# Comparing work function and maximum atomic spin moment across films with (110) faces

The table below lists the work function and maximum atomic spin moment of 11 films with (110) faces, all calculated with revPBE in SIESTA. All crystal structures come from an earlier relaxation with PBEsol.

```
crystal        crystal structure                     film  work function (eV)  max. spin moment of an atom (μB)
Sc2TiN3(110)                   –  10 Å, Ti at the surface                 3.1                             0.526
Ni(110)                      fcc                   14.7 Å                 3.9                             0.771
AlCo2Pt(110)                Pmmm                    8.5 Å                 4.6                             1.539
CoCu2(110)                I4/mmm                    3.5 Å                 4.4                             1.813
CoCuPt2(110)                Pmmm                    4.3 Å                 5.0                             2.094
FeCo4(110)                I4/mmm                    5.2 Å                 4.2                             2.942
Fe2CoPd(110)              P4/mmm                    7.6 Å                 4.3                             3.054
Mn2ZnAl(110)              P4/mmm                    7.7 Å                 4.0                             3.185
FeCoO2(110)               P4/mmm                    4.2 Å                 3.8                             3.696
MnNi(110)              CsCl type                   12.2 Å                 4.3                             3.757
MnCoNiPd(110)               Pmm2                    4.2 Å                 4.5                             3.938
```

- The maximum atomic spin moment ranges from 0.526 μB for Sc2TiN3(110) up to 3.938 μB for MnCoNiPd(110).
- The maximum atomic spin moment and the work function do not seem to be connected in any clear way here.
- The 3 crystals that contain manganese have a mean maximum atomic spin moment of 3.627 μB, compared with 2.054 μB for the others.